Crystals of three elements and their calculated volume per atom and density

Calculations with VASP at the OFR2 level supply the volume per atom and density of the 9 crystals of three elements assembled in the table. Only the mean atomic mass is independent of the calculations, being determined by the formula alone.

| crystal | structure | volume per atom (Å³) | density (g/cm³) | mean atomic mass (u) |
|---|---|---|---|---|
| Mg2NiO3 | Immm | 9.08 | 4.73 | 25.9 |
| KNbO3 | P4mm | 12.85 | 4.65 | 36.0 |
| BaZrO3 | cubic perovskite | 14.67 | 6.26 | 55.3 |
| Al4CuW | I4/mmm | 17.44 | 5.64 | 59.2 |
| AgGaS2 | P3m1 | 18.49 | 5.43 | 60.4 |
| BaMgIn3 | I-4m2 | 28.52 | 5.89 | 101.2 |
| Bi2TeO2 | I4/mmm | 19.90 | 9.64 | 115.5 |
| NiAuSn4 | P4/mmm | 22.29 | 9.07 | 121.8 |
| ZrHfPb4 | P-1 | 24.57 | 12.38 | 183.1 |

On the whole, the mean atomic mass and the volume per atom rise together: where the mean atomic mass is higher, the volume per atom is usually larger too. One departure from the trend concerns NiAuSn4 and BaMgIn3. Although the mean atomic mass of NiAuSn4 is higher, at 121.8 u compared with 101.2 u, its volume per atom is smaller, 22.29 Å³ against 28.52 Å³. Those 4 crystals in the table that contain oxygen show a mean volume per atom of 14.12 Å³, the rest one of 22.26 Å³.